**Computed defect formation energy and maximum gap near the Fermi level for point defects in crystals that contain oxygen**

Each row of the table is one of 17 point defects in crystals that contain oxygen. The columns give the defect formation energy and maximum gap near the Fermi level. These are results of PBEsol calculations in the unnamed plane-wave code.

```
crystal     crystal structure                                               defect  defect formation energy (eV)  max. gap near the Fermi level (eV)
Si3CO8                     C2            O vacancy (site 1 of 4), cell of 23 atoms                          5.02                                5.56
Th2SiGeO8               I-4m2                         Si vacancy, cell of 47 atoms                         15.60                                3.76
ZrHf2TiO8                 I-4                  Hf-on-Ti antisite, cell of 48 atoms                         -0.91                                3.42
HfTiO4                 Pmc2_1                    Hf interstitial, cell of 25 atoms                          1.06                                3.08
MgTa2O6                Pmn2_1                         Ta vacancy, cell of 35 atoms                         17.93                                2.73
MgZnO2                   R-3m                  Mg-on-Zn antisite, cell of 64 atoms                         -2.84                                2.65
Hf2TiVO8                   Pm            O vacancy (site 6 of 8), cell of 23 atoms                          6.29                                2.62
GeBi2O5                Cmc2_1                     F interstitial, cell of 33 atoms                         -0.91                                2.30
Eu3Sb5O12               I-43m                     O interstitial, cell of 41 atoms                         -0.70                                2.04
Mg2TiGeO6                  R3                    Ge interstitial, cell of 41 atoms                          5.08                                1.73
Mg5ZnO6                    Cm            O vacancy (site 2 of 6), cell of 35 atoms                          6.26                                1.38
Ca2Ti2MnO8               C2/m           O vacancy (next to 2 Ti), cell of 25 atoms                          5.68                                1.25
Sc2SeO2                I4/mmm                          O vacancy, cell of 24 atoms                          5.70                                0.99
Tl2O                        –                  Tl vacancy, sheet, cell of 35 atoms                          0.46                                0.75
MgZnCdO3                   Cm                     H interstitial, cell of 37 atoms                          0.48                                0.70
ScFeO3                    R32  O vacancy (next to 2 Fe and 2 Sc), cell of 39 atoms                          4.39                                0.61
CeSO                     P3m1           Ce vacancy (4-fold site), cell of 35 atoms                          7.19                                0.35
```

The largest maximum gap near the Fermi level in the table belongs to the O vacancy in Si3CO8, at 5.56 eV. The smallest belongs to the Ce vacancy in CeSO, at 0.35 eV. In this table the maximum gap near the Fermi level and the defect formation energy show no clear relation.

The defect energies assume neutral defects. They also assume that atoms go to or come from the pure elements.